# Table of density and lattice parameter a for crystals of space group R3m that contain selenium

Calculated values of density and lattice parameter a are tabulated for 8 crystals of space group R3m that contain selenium. The method is SevenNet-0+D3(BJ) and the program SevenNet. Unlike the other columns, the mean atomic mass comes directly from the formula.

```json
[
  {"crystal": "ZnCdTeSe", "mean atomic mass (u)": 96.1, "density (g/cm³)": 5.622, "a (Å)": 4.311},
  {"crystal": "In4TeSeS2", "mean atomic mass (u)": 91.2, "density (g/cm³)": 5.302, "a (Å)": 4.002},
  {"crystal": "ZnSe", "mean atomic mass (u)": 72.2, "density (g/cm³)": 5.267, "a (Å)": 4.003},
  {"crystal": "Cd2SeS", "mean atomic mass (u)": 84.0, "density (g/cm³)": 5.170, "a (Å)": 4.237},
  {"crystal": "Zn3BeSe4", "mean atomic mass (u)": 65.1, "density (g/cm³)": 5.085, "a (Å)": 3.912},
  {"crystal": "GaInSeS", "mean atomic mass (u)": 73.9, "density (g/cm³)": 4.851, "a (Å)": 3.816},
  {"crystal": "Ga4TeSeS2", "mean atomic mass (u)": 68.7, "density (g/cm³)": 4.746, "a (Å)": 3.741},
  {"crystal": "Al4TeSeS2", "mean atomic mass (u)": 47.3, "density (g/cm³)": 3.283, "a (Å)": 3.694}
]
```

The largest lattice parameter a belongs to ZnCdTeSe (4.311 Å) and the smallest to Al4TeSeS2 (3.694 Å). Crystals with a larger lattice parameter a mostly have a higher density as well. The tendency does not hold for Cd2SeS and In4TeSeS2. Although Cd2SeS has the larger lattice parameter a of the two (4.237 Å, 4.002 Å), its density of 5.170 g/cm³ is lower than the 5.302 g/cm³ of In4TeSeS2. In the series Al4TeSeS2 3.694 Å, Ga4TeSeS2 3.741 Å, In4TeSeS2 4.002 Å, only one element changes, going down a group, and the lattice parameter a rises at each step.